## Films with (010) faces: electron affinity, surface energy, minimum direct gap and ionisation energy

For 9 films with (010) faces, electron affinity, surface energy, minimum direct gap and ionisation energy were calculated with PBE, using VASP. The results are tabulated below.

\begin{tabular}{lrrrrrr}
\hline
crystal & crystal structure & film & electron affinity (eV) & surface energy (J/m²) & minimum direct gap (eV) & ionisation energy (eV) \\
\hline
KSb(010) & P2\_1/c & 7.1 Å & 2.918 & 0.3 & 0.34 & 3.135 \\
CdSb(010) & Pbca & 8.4 Å & 3.849 & 0.3 & 0.84 & 4.458 \\
Al5SbAs3P(010) & Imm2 & 4.1 Å & 3.683 & 0.5 & 1.39 & 5.021 \\
Sc2Se3(010) & Pnma & 7.6 Å & 4.597 & 0.3 & 1.55 & 6.149 \\
HfSnO4(010) & P2\_1/m & 5.2 Å & 4.571 & 1.5 & 1.67 & 6.136 \\
Na2Te(010) & Pnma & 4.8 Å & 2.078 & 0.2 & 1.73 & 3.809 \\
Al3BP4(010) & Cm & 3.7 Å & 3.976 & 0.5 & 1.93 & 5.745 \\
Ta2O5(010) & Cmmm & 19.7 Å & 4.634 & 0.6 & 1.95 & 5.603 \\
Ba2LaTaO6(010) & C2/m & 6.1 Å & 2.391 & 0.9 & 2.17 & 4.488 \\
\hline
\end{tabular}

In most pairs of crystals, the one with the higher ionisation energy also has the larger electron affinity. An exception: HfSnO4(010) has a higher ionisation energy than Ta2O5(010) (6.136 eV, 5.603 eV), while its electron affinity of 4.571 eV is smaller than the 4.634 eV of Ta2O5(010). With ionisation energy of 4.458 eV and 4.488 eV, CdSb(010) and Ba2LaTaO6(010) are near twins in that respect. In electron affinity they differ: 3.849 eV and 2.391 eV.